The density of states near the Fermi level, Drude plasma energy, Debye temperature and electron mean free path at 300 K of 14 crystals that contain titanium are shown below. They were computed with the unnamed code at the PBEsol level.

| crystal | DOS within 0.2 eV of the Fermi level (states/eV per atom) | Drude plasma energy (eV) | elastic Debye temperature (K) | electron mean free path at 300 K (nm) |
|---|---|---|---|---|
| TiVB2 (P4/mmm) | 0.38 | 6.0 | 763.5 | 12.4 |
| Zr2TiN3 (P-3m1) | 0.34 | 7.3 | 736.2 | 5.0 |
| HfTi2C3 (I4/mmm) | 0.14 | 2.9 | 718.2 | 18.9 |
| TiNbSi4 (F222) | 0.25 | 4.2 | 698.0 | 20.0 |
| TiNbSi3Ge (C2) | 0.26 | 4.2 | 632.3 | 19.1 |
| TiMoN (P3m1) | 0.40 | 4.9 | 620.8 | 7.5 |
| TiTaSi3Ge (C2) | 0.26 | 4.2 | 555.6 | 18.6 |
| Ti3CdN (Pm-3m) | 0.82 | 2.9 | 513.2 | 2.9 |
| HfTi2N (Cmmm) | 0.41 | 3.6 | 465.4 | 10.5 |
| TiAlAg (I4mm) | 0.50 | 3.7 | 413.6 | 11.4 |
| TiRuGe (P4/nmm) | 0.45 | 3.3 | 336.2 | 6.1 |
| MgZr2Ti (P4/mmm) | 0.93 | 3.7 | 325.9 | 3.8 |
| TiTaMo2 (P2/m) | 1.13 | 6.9 | 318.9 | 3.8 |
| TiTa2Mo3 (P4/mmm) | 1.08 | 7.6 | 287.9 | 5.6 |

Most crystals with a higher density of states near the Fermi level show a lower Debye temperature. TiVB2 goes against this tendency when set beside TiNbSi4. Its density of states near the Fermi level is higher (0.38 states/eV per atom against 0.25 states/eV per atom). Its Debye temperature is higher (763.5 K against 698.0 K). Averaged over the 3 crystals that contain tantalum, the Debye temperature is 387.5 K. Averaged over the others, it is 565.8 K.